Using VASP with r2SCAN, we computed formation energy and mean nearest-neighbour distance for 8 crystals of three elements. The values follow.

```
crystal	structure	formation energy (eV/atom)	mean nearest-neighbour distance (Å)
CdTiO3	R-3	-2.5747	1.958
Zr3CN2	P2_1/m	-1.7299	2.293
Al2CO	P-6m2	-1.4255	1.987
SrZn2P2	P-3m1	-0.8297	2.572
AlIn5As6	Pmm2	-0.4245	2.579
GaIn2P3	Imm2	-0.4052	2.428
LuInCo2	Pmma	-0.3001	2.569
MgCu2Ge	Heusler	-0.0049	2.629
```

Crystals whose mean nearest-neighbour distance is larger tend to have a higher formation energy as well. Compared with GaIn2P3, SrZn2P2 has a larger mean nearest-neighbour distance (2.572 Å, 2.428 Å) and still a lower formation energy (-0.8297 eV/atom, -0.4052 eV/atom). Compared with LuInCo2, AlIn5As6 too has a larger mean nearest-neighbour distance (2.579 Å to 2.569 Å) and yet a lower formation energy (-0.4245 eV/atom to -0.3001 eV/atom). Values of mean nearest-neighbour distance run from 1.958 Å (CdTiO3) up to 2.629 Å (MgCu2Ge).